Arsenic-doped crystals: distance to the site's neighbours, substitution energy and change in volume per atom

We calculated the distance to the site's neighbours, substitution energy and change in volume per atom of 12 arsenic-doped crystals. The method was PET-OMAD-S, and the program was UPET 0.3.1.

```
crystal      crystal structure                                                                defect  mean distance to neighbours (Å)  substitution energy (eV)  change in volume (%)
Si3SnC4                   P3m1  As-doped, −1.5% biaxial strain in the (0001) plane, cell of 32 atoms                            2.191                     2.631                 2.036
NiSi2                     Immm     As-doped, +2% biaxial strain in the (110) plane, cell of 24 atoms                            2.416                     0.833                 1.113
ZnS                     P6_3mc                                            As-doped, cell of 36 atoms                            2.359                     2.460                 1.044
PtSi                      Pnma                                            As-doped, cell of 32 atoms                            2.684                     1.181                 1.017
CdHgS2                    P3m1                                            As-doped, cell of 36 atoms                            2.534                     1.399                 0.624
WP2                       C2/m                                            As-doped, cell of 36 atoms                            2.674                     0.614                 0.606
SiGe                        Cm                                            As-doped, cell of 32 atoms                            2.450                     0.387                 0.188
Zn2TeSe                  P-4m2                                            As-doped, cell of 32 atoms                            2.389                     1.465                -0.047
Li15Si4                  I-43d                                            As-doped, cell of 38 atoms                            2.736                    -1.842                -0.207
In3Ni5AgAu7               Amm2                                            As-doped, cell of 32 atoms                            2.842                     1.032                -0.241
NaAu2              cubic Laves                                            As-doped, cell of 24 atoms                            3.226                     1.729                -0.782
La5Sb3                P6_3/mcm                                            As-doped, cell of 32 atoms                            3.387                    -0.278                -0.951
```

The change in volume per atom of As-doped Si3SnC4 is the largest in this set, at 2.036 %. At the other end, As-doped La5Sb3 has a change in volume per atom of -0.951 %. Crystals with a larger distance to the site's neighbours tend to have a smaller change in volume per atom. The trend is not strict.

The trend does not hold for As-doped PtSi and As-doped Zn2TeSe. As-doped PtSi has a larger distance to the site's neighbours than As-doped Zn2TeSe (2.684 Å and 2.389 Å). Its change in volume per atom of 1.017 % is still larger than the -0.047 % of As-doped Zn2TeSe. The mean change in volume per atom is 0.829 % for the 5 crystals that contain silicon. It is 0.036 % for all other crystals listed.

The defects considered here carry no charge. Atoms removed or added are exchanged with the pure elements.